Films that contain germanium: density of states near the Fermi level, surface energy, work function and mean nearest-neighbour distance

Table entries give the density of states near the Fermi level, surface energy, work function and mean nearest-neighbour distance for 9 films that contain germanium. These values come from PBEsol calculations carried out in the unnamed code.

| crystal | crystal structure | film | DOS within 0.2 eV of the Fermi level (states/eV per atom) | surface energy (J/m²) | work function (eV) | mean nearest-neighbour distance (Å) |
|---|---|---|---|---|---|---|
| MoGeC2(11-20) | P3m1 | 4.8 Å | 0.3 | 1.8 | 4.679 | 1.96 |
| PdPtSiGe(010) | Pmc2_1 | 18.3 Å | 0.3 | 1.8 | 4.312 | 2.44 |
| WGe2(101) | I4/mmm | 15.3 Å | 0.4 | 1.7 | 4.857 | 2.65 |
| NiPdSiGe(010) | Pmc2_1 | 5.9 Å | 0.5 | 1.8 | 4.332 | 2.34 |
| WSiGe(100) | I4mm | 9.8 Å | 0.6 | 2.6 | 4.876 | 2.59 |
| ThGe2(110) | I4_1/amd | 5.7 Å | 0.6 | 0.9 | 3.851 | 2.65 |
| TiSiGe(001) | C2/c | 10.8 Å | 0.6 | 1.9 | 3.962 | 2.55 |
| VW3Si6Ge2(100) | C2/m | 3.9 Å | 1.1 | 2.2 | 4.643 | 2.47 |
| Fe3Ge2(11-20) | P-6m2 | 3.9 Å | 1.2 | 1.7 | 4.688 | 2.38 |

The density of states near the Fermi level does not follow the mean nearest-neighbour distance in any evident way.